# Computed maximum lasting d-shell moment and maximum instantaneous d-shell moment in crystals of the CsCl type

Calculations with PBEsol+DMFT, performed in w2dynamics, provide the maximum lasting d-shell moment and maximum instantaneous d-shell moment of the 20 crystals of the CsCl type gathered in the following table. Structural relaxation had been carried out beforehand with r2SCAN, and these structures were used without change. The DMFT results are for the paramagnetic state at 600 K. Unlike the other columns, the mean atomic mass is fixed by the formula and needs no calculation.

```
crystal  max. lasting moment of a d shell (μB)  mean atomic mass (u)  max. instantaneous moment of a d shell (μB)
MnCo                                      3.25                  56.9                                         3.47
MnAl                                      2.46                  41.0                                         2.90
FeCo                                      2.42                  57.4                                         2.68
CoNi                                      1.59                  58.8                                         1.85
CoCu                                      1.23                  61.2                                         1.70
VCo                                       0.83                  54.9                                         1.99
CoW                                       0.80                 121.4                                         1.59
TiAu                                      0.62                 122.4                                         1.75
HfCo                                      0.50                 118.7                                         1.50
MnSi                                      0.38                  41.5                                         1.85
NbPt                                      0.28                 144.0                                         1.78
NbAg                                      0.25                 100.4                                         1.85
TiZn                                      0.20                  56.6                                         1.74
ScCo                                      0.19                  51.9                                         1.40
TiIr                                      0.18                 120.0                                         1.58
VRe                                       0.07                 118.6                                         1.76
NiGe                                      0.04                  65.7                                         0.96
AuPd                                      0.04                 151.7                                         0.65
AlRh                                      0.03                  64.9                                         1.12
TaPd                                      0.03                 143.7                                         0.84
```

A larger maximum lasting d-shell moment generally goes along with a larger maximum instantaneous d-shell moment in this set. An example of an exception is provided by CoCu and NbAg. The maximum lasting d-shell moment is larger for CoCu (1.23 μB) than for NbAg (0.25 μB), but the maximum instantaneous d-shell moment is smaller for CoCu, at 1.70 μB against 1.85 μB. HfCo and VRe form one more exception. The maximum lasting d-shell moment is larger for HfCo (0.50 μB) than for VRe (0.07 μB), whereas the maximum instantaneous d-shell moment of HfCo is smaller, with 1.50 μB against 1.76 μB for VRe. If we separate the 3 crystals that contain manganese from the rest, their mean maximum lasting d-shell moment is 2.03 μB, against 0.55 μB for the others.